Minimum direct gap and ionisation energy for a set of films that contain rubidium

The table lists the minimum direct gap and ionisation energy of 14 films that contain rubidium. All values were calculated with PBE in VASP.

| crystal | crystal structure | film | minimum direct gap (eV) | ionisation energy (eV) |
|---|---|---|---|---|
| CsRbGeF6(110) | F-43m | 9.5 Å | 5.830 | 8.2 |
| RbBH4(001) | – | 10 Å, H at the surface | 5.596 | 6.5 |
| Rb2SnF6(10-10) | P-3m1 | 21.4 Å | 5.152 | 7.4 |
| RbKCl2(110) | – | 9 Å, Rb at the surface | 4.274 | 5.6 |
| RbKIBr(110) | P4/mmm | 3.5 Å | 3.906 | 5.6 |
| Cs4RbF5(010) | C2/m | 6.4 Å | 3.847 | 4.9 |
| Cs2RbTlI4(11-20) | – | 11 Å, Tl at the surface | 3.495 | 5.3 |
| RbLaO2(11-20) | R-3m | 7.5 Å | 2.074 | 3.2 |
| Rb2S3(100) | Cmc2_1 | 7.6 Å | 1.661 | 4.4 |
| Rb3B3H8Cl4(001) | – | 10 Å, Cl at the surface | 1.338 | 3.8 |
| Cs2Rb2Se3S3(010) | Cm | 8.0 Å | 1.260 | 4.3 |
| RbKAu2(110) | Heusler | 5.8 Å | 1.154 | 3.5 |
| RbAuBr3(010) | C2/m | 14.9 Å | 0.942 | 6.4 |
| Rb2O(10-11) | R-3m | 10.9 Å | 0.403 | 1.8 |

The ionisation energy and the minimum direct gap tend to rise together. A higher ionisation energy mostly goes with a larger minimum direct gap. One exception is RbAuBr3(010). It has a higher ionisation energy than RbLaO2(11-20) (6.4 eV against 3.2 eV), but a smaller minimum direct gap (0.942 eV against 2.074 eV). The 3 crystals that contain fluorine have a mean ionisation energy of 6.8 eV. The others have a mean of 4.6 eV.